Overview of change in volume per atom and distance to the site's neighbours in point defects in crystals that contain titanium

The table lists the change in volume per atom and distance to the site's neighbours of 11 point defects in crystals that contain titanium, calculated with PBE in the unnamed plane-wave code.

```json
[
  {"crystal": "TiSi2", "crystal structure": "Fddd", "defect": "Mn-doped, −3% biaxial strain in the (010) plane, cell of 36 atoms", "change in volume (%)": -0.6, "mean distance to neighbours (Å)": 2.5938},
  {"crystal": "SrTiO3", "crystal structure": "R3m", "defect": "Fe-doped, cell of 35 atoms", "change in volume (%)": -0.7, "mean distance to neighbours (Å)": 1.9559},
  {"crystal": "Zr3TiN4", "crystal structure": "P4/mmm", "defect": "Hf-doped, +0.75% biaxial strain in the (001) plane, cell of 32 atoms", "change in volume (%)": -0.1, "mean distance to neighbours (Å)": 2.2630},
  {"crystal": "TiSiC2", "crystal structure": "Cm", "defect": "20% Sb", "change in volume (%)": 4.4, "mean distance to neighbours (Å)": 2.1207},
  {"crystal": "TiRuO4", "crystal structure": "Cmmm", "defect": "12.5% N", "change in volume (%)": 3.3, "mean distance to neighbours (Å)": 1.9493},
  {"crystal": "TiN", "crystal structure": "rock salt", "defect": "25% O", "change in volume (%)": 0.5, "mean distance to neighbours (Å)": 2.1273},
  {"crystal": "TiPt3Si4", "crystal structure": "Pm", "defect": "As-doped, cell of 32 atoms", "change in volume (%)": 0.9, "mean distance to neighbours (Å)": 2.7017},
  {"crystal": "TiNb5C3N3", "crystal structure": "Cm", "defect": "11.1% O", "change in volume (%)": 0.1, "mean distance to neighbours (Å)": 2.3641},
  {"crystal": "TiIr2RuO8", "crystal structure": "Pmmm", "defect": "Cl-doped, cell of 24 atoms", "change in volume (%)": 4.8, "mean distance to neighbours (Å)": 2.2097},
  {"crystal": "Y3Ti3Al2C2", "crystal structure": "P4mm", "defect": "In-doped, cell of 30 atoms", "change in volume (%)": 0.5, "mean distance to neighbours (Å)": 3.1953},
  {"crystal": "TiAu4", "crystal structure": "I4/m", "defect": "Mo-doped, cell of 30 atoms", "change in volume (%)": 0.3, "mean distance to neighbours (Å)": 2.9043}
]
```

No consistent trend links the change in volume per atom to the distance to the site's neighbours across these crystals.